### Point defects in crystals that contain indium, with calculated change in volume per atom, maximum gap near the Fermi level and distance to the site's neighbours

The unnamed code was used to calculate the change in volume per atom, maximum gap near the Fermi level and distance to the site's neighbours of 13 point defects in crystals that contain indium with PBEsol, and the results were entered in the table.

```
crystal     crystal structure                                           defect  change in volume (%)  max. gap near the Fermi level (eV)  mean distance to neighbours (Å)
In2Si2O7                 C2/m                       Zr-doped, cell of 44 atoms                  1.10                                2.86                            2.105
Sc2Ga5InN8              P-42m                       Zn-doped, cell of 32 atoms                 −1.18                                1.59                            2.021
InGaZnO4                  R3m                       Ir-doped, cell of 49 atoms                 −0.83                                1.20                            2.059
In2CdO4                spinel                       Ga-doped, cell of 56 atoms                 −1.18                                0.97                            2.035
YAl3In2N6                P3m1                        C-doped, cell of 48 atoms                  0.52                                0.90                            2.231
Y3InN4                 I4/mmm                       Ga-doped, cell of 32 atoms                 −0.27                                0.84                            2.410
InP               zinc blende                        Y-doped, cell of 32 atoms                  1.29                                0.78                            2.672
AlIn3P4                 P-42m  25% Se, −2.4% biaxial strain in the (001) plane                  4.03                                0.71                            2.654
GaIn2P3                  Imm2                       Ge-doped, cell of 30 atoms                  0.65                                0.57                            2.418
YSc2InN4                I-4m2                                         12.5% Ti                 −1.19                                0.47                            2.201
InAgO2                   R-3m                       Ga-doped, cell of 28 atoms                 −2.86                                0.28                            2.020
In5AgSe4S4              P-42m                       Zn-doped, cell of 28 atoms                 −2.16                                0.27                            2.400
AlGa2InAs4              P-4m2                       Ge-doped, cell of 32 atoms                 −0.30                                0.25                            2.500
```

Of the crystals listed, AlIn3P4 with 25% Se had the largest change in volume per atom, 4.03 %, and Ga-doped InAgO2 had the smallest change in volume per atom, −2.86 %. Crystals with a larger distance to the site's neighbours tended to have a larger change in volume per atom as well. The tendency did not hold for Zn-doped In5AgSe4S4 and Ir-doped InGaZnO4. With a larger distance to the site's neighbours (2.400 Å against 2.059 Å), Zn-doped In5AgSe4S4 nevertheless had the smaller change in volume per atom of the two (−2.16 % against −0.83 %). For Ge-doped GaIn2P3 the distance to the site's neighbours came to 2.418 Å and for Zn-doped In5AgSe4S4 to 2.400 Å, almost the same, yet the change in volume per atom was 0.65 % for Ge-doped GaIn2P3 and −2.16 % for Zn-doped In5AgSe4S4. Divided into the 3 crystals that contain phosphorus and the remaining ones, the table gave mean values of change in volume per atom of 1.99 % and −0.83 %.